Computed net spin moment per atom, surface energy and work function across films that contain chromium

The table below lists the net spin moment per atom, surface energy and work function of 17 films that contain chromium, all calculated with PBE in SIESTA.

| crystal | crystal structure | film | net moment per atom (μB) | surface energy (J/m²) | work function (eV) |
|---|---|---|---|---|---|
| TiCrSe2(10-10) | P-3m1 | 9.5 Å | 1.05 | 0.6 | 4.229 |
| CrAgSe2(11-20) | R3m | 3.8 Å | 0.75 | 0.4 | 4.822 |
| CrTe(001) | rock salt | 17.2 Å | 2.00 | 0.4 | 4.023 |
| CrSb2(101) | I4/mcm | 10.8 Å | 0.83 | 0.6 | 4.253 |
| CrMoO4(100) | Cmmm | 13.0 Å | 0.46 | 1.0 | 5.561 |
| CrNiTe2(11-20) | P-3m1 | 8.0 Å | 0.68 | 0.5 | 4.520 |
| Cr3Te4(001) | C2/m | 6.1 Å | 0.84 | 0.9 | 4.686 |
| TiCrN2(110) | P4/mmm | 6.3 Å | 0.73 | 1.2 | 3.254 |
| CrAs(010) | Pnma | 5.4 Å | 1.46 | 1.4 | 4.416 |
| CrF2(001) | P2_1/c | 4.7 Å | 1.33 | 0.8 | 4.931 |
| KCrS2(11-20) | R-3m | 3.6 Å | 0.75 | 0.4 | 2.998 |
| CrSb(11-20) | NiAs type | 6.0 Å | 1.55 | 1.1 | 4.337 |
| CrCoIrPb(110) | F-43m | 4.5 Å | 0.21 | 0.9 | 3.974 |
| NaCrSe2(11-20) | R-3m | 3.8 Å | 0.75 | 0.5 | 4.116 |
| TiCrS2(10-10) | P-3m1 | 11.7 Å | 0.90 | 0.7 | 4.417 |
| MnCrSe2(10-10) | P-3m1 | 6.6 Å | 2.02 | 0.5 | 4.620 |
| CrAu4(110) | I4/m | 4.6 Å | 0.84 | 1.3 | 4.877 |

Looking at the net spin moment per atom, the extremes are MnCrSe2(10-10) at 2.02 μB and CrCoIrPb(110) at 0.21 μB. There is no obvious connection between the net spin moment per atom and the work function across these crystals.